## Germanium interstitials: density of states near the Fermi level, maximum shift of a host atom and defect formation energy

For 7 germanium interstitials, density of states near the Fermi level, maximum shift of a host atom and defect formation energy were computed at the PBE level using GPAW and are summarized in the table.

```
crystal     crystal structure                             defect  DOS within 0.4 eV of the Fermi level (states/eV per atom)  max. shift of a host atom (Å)  defect formation energy (eV)
SiGe7                      Cm  Ge interstitial, cell of 33 atoms                                                      0.204                          0.162                         2.616
Ge                      Pm-3m  Ge interstitial, cell of 33 atoms                                                      0.444                          0.321                         0.799
GeAs                     I4mm  Ge interstitial, cell of 33 atoms                                                      0.303                          0.560                         2.060
Si7Ge                      R3  Ge interstitial, cell of 33 atoms                                                      0.228                          1.061                         1.455
Ge3C                     P3m1  Ge interstitial, cell of 33 atoms                                                      0.204                          1.704                         2.545
Si4GeC3                 P-43m  Ge interstitial, cell of 33 atoms                                                      0.100                          1.765                         2.965
Si4Ge2SnC3                 Cm  Ge interstitial, cell of 31 atoms                                                      0.190                          2.040                         1.839
```

Crystals with a higher density of states near the Fermi level tend to have a smaller maximum shift of a host atom. The Ge interstitial in GeAs deviates from this trend: its density of states near the Fermi level (0.303 states/eV per atom) exceeds that of the Ge interstitial in SiGe7 (0.204 states/eV per atom), yet its maximum shift of a host atom (0.560 Å) is larger than that of the Ge interstitial in SiGe7 (0.162 Å). The 3 crystals that contain carbon have a mean maximum shift of a host atom of 1.836 Å, against 0.526 Å for the remainder.